**Electron affinity, minimum direct gap, ionisation energy and mean nearest-neighbour distance across a set of films with (010) faces**

Here we look at 11 films with (010) faces. For each one, the electron affinity, minimum direct gap, ionisation energy and mean nearest-neighbour distance were computed with r2SCAN, using the unnamed code, and the results are collected in the table.

| crystal | crystal structure | film | electron affinity (eV) | minimum direct gap (eV) | ionisation energy (eV) | mean nearest-neighbour distance (Å) |
|---|---|---|---|---|---|---|
| SiGeO4(010) | P2_1/c | 8.7 Å | 5.033 | 3.82 | 8.856 | 1.7576 |
| HfSiO4(010) | Cmmm | 6.5 Å | 4.924 | 2.66 | 7.583 | 1.8153 |
| Zr3HfO8(010) | Immm | 10.4 Å | 4.153 | 3.17 | 7.194 | 2.0233 |
| KCSN(010) | Pbcm | 9.9 Å | 1.468 | 4.76 | 6.195 | 1.7058 |
| SrN6(010) | Fddd | 11.5 Å | 1.925 | 4.06 | 5.842 | 1.3795 |
| Al2GaIn3N6(010) | Cm | 5.0 Å | 4.306 | 0.86 | 5.124 | 1.8969 |
| NaLi2Sc3N3Cl3(010) | Cm | 5.0 Å | 2.500 | 2.50 | 5.000 | 2.0792 |
| Pb3Se2S(010) | Immm | 9.1 Å | 3.492 | 1.13 | 4.619 | 2.9522 |
| Sc2GeTe3Se(010) | Imm2 | 8.7 Å | 4.164 | 0.80 | 4.609 | 2.6963 |
| TlAgSe(010) | Pnma | 4.6 Å | 2.869 | 1.17 | 4.038 | 2.7210 |
| SrCa4O5(010) | C2/m | 5.1 Å | 1.460 | 1.84 | 3.302 | 2.3047 |

Start by finding the ends of the range. Pb3Se2S(010) has the largest mean nearest-neighbour distance in the table, 2.9522 Å, and SrN6(010) has the smallest mean nearest-neighbour distance, 1.3795 Å. A crystal with a larger mean nearest-neighbour distance will, more often than not, have a smaller minimum direct gap. SrCa4O5(010) and Al2GaIn3N6(010) run against this tendency. SrCa4O5(010) has the larger mean nearest-neighbour distance of the two (2.3047 Å and 1.8969 Å), while its minimum direct gap is larger (1.84 eV and 0.86 eV).